For 7 crystals that contain selenium, the shear modulus, static permittivity and band gap were calculated with PBEsol. The calculations were performed with VASP, and the results are collected in the table.

| crystal | structure | shear modulus (GPa) | static relative permittivity | band gap (eV) |
|---|---|---|---|---|
| Zn4SeS3 | P3m1 | 32.7 | 9.3 | 1.56 |
| Ga2In2SeS3 | Pm | 24.6 | 19.2 | 1.08 |
| NaAsSe2 | R3m | 23.0 | 59.0 | 0.48 |
| Ga2Se2S | Imm2 | 21.4 | 11.1 | 1.25 |
| Ba4TeSe3 | Pm-3m | 21.2 | 15.0 | 1.70 |
| Mg2ZnCdSe2S2 | Cmm2 | 18.9 | 8.4 | 1.82 |
| Na7LiSe4 | P-43m | 14.6 | 8.2 | 2.08 |

With 32.7 GPa, Zn4SeS3 has the highest shear modulus of all crystals in the table, whereas the shear modulus of Na7LiSe4 is lowest, at 14.6 GPa. Where the shear modulus is higher, the band gap is mostly smaller. This trend is not followed by Zn4SeS3 and NaAsSe2. For Zn4SeS3, the shear modulus is 32.7 GPa and the band gap is 1.56 eV, while for NaAsSe2 they are 23.0 GPa and 0.48 eV. Thus the shear modulus of Zn4SeS3 is higher, but its band gap is larger. Calculations with PBEsol typically underestimate band gaps compared with measurement.